For 6 crystals of space group R-3, r2SCAN+D3(BJ) calculations in GPAW yield the effective electron mass, band gap and effective hole mass shown in the table. The calculations do not produce the mean atomic mass. The formula determines it.

| crystal | electron mass (mₑ) | mean atomic mass (u) | band gap (eV) | hole mass (mₑ) |
|---|---|---|---|---|
| Si2H2O3 | 1.285 | 15.17 | 6.947 | 5.624 |
| Ge2H2O3 | 0.867 | 27.90 | 4.934 | 2.414 |
| BiI3 | 0.579 | 147.42 | 2.742 | 1.246 |
| Zr2HfSe6 | 0.508 | 92.75 | 0.668 | 0.548 |
| SiSbTe3 | 0.141 | 106.53 | 0.734 | 0.692 |
| GeBiTe3 | 0.119 | 132.88 | 0.632 | 0.503 |

Si2H2O3 tops the table in effective electron mass with 1.285 mₑ. GeBiTe3 sits at the bottom with 0.119 mₑ. Crystals with a larger effective electron mass mostly have a larger effective hole mass as well. Zr2HfSe6 and SiSbTe3 go the other way. Zr2HfSe6 has the larger effective electron mass, 0.508 mₑ against 0.141 mₑ, and still its effective hole mass is smaller, 0.548 mₑ against 0.692 mₑ.